Below are the layer spacing, ionisation energy, minimum direct gap and mean nearest-neighbour distance for 12 sheets that contain tellurium. All values were calculated with PBE+D3(BJ) using Quantum ESPRESSO.

```
crystal                      form  layer spacing (Å)  ionisation energy (eV)  minimum direct gap (eV)  mean nearest-neighbour distance (Å)
InCuTe2                  3 layers               5.95                   4.321                      0.3                               2.7940
Sb2TeSe2                 3 layers               9.55                   5.021                      0.3                               2.8786
BiSbTe3                  3 layers              10.10                   4.735                      0.4                               3.0589
BiSb3Te6                 2 layers              10.02                   4.758                      0.5                               3.0244
Bi4TeSe5                 2 layers               9.63                   5.521                      0.5                               2.9165
Bi3SbTe6                 2 layers              10.10                   4.935                      0.5                               3.0592
Sb2Te3    turned 180°, Te over Te              11.15                   4.708                      0.7                               3.0242
Bi2Te2Se  turned 180°, Te over Te              11.07                   5.170                      0.9                               3.0487
Bi2Te3    turned 180°, Te over Te              11.36                   5.111                      1.0                               3.0915
Bi2TeSe2     parallel, Se over Se              10.81                   5.629                      1.0                               2.9407
InTe      turned 180°, Te over In               8.80                   5.047                      1.1                               2.8238
Li2TeO3                  2 layers               6.50                   5.411                      3.6                               1.9016
```

At the top of the range of layer spacing is Bi2Te3 with 11.36 Å. At the bottom is InCuTe2 with 5.95 Å. A larger mean nearest-neighbour distance mostly goes with a larger layer spacing in this table.

The tendency does not hold for Bi3SbTe6 and Sb2Te3: Bi3SbTe6 has the larger mean nearest-neighbour distance, 3.0592 Å against 3.0242 Å, but a smaller layer spacing, 10.10 Å against 11.15 Å. Although InCuTe2 and InTe match closely in mean nearest-neighbour distance, at 2.7940 Å and 2.8238 Å, their layer spacing is clearly different, 5.95 Å against 8.80 Å.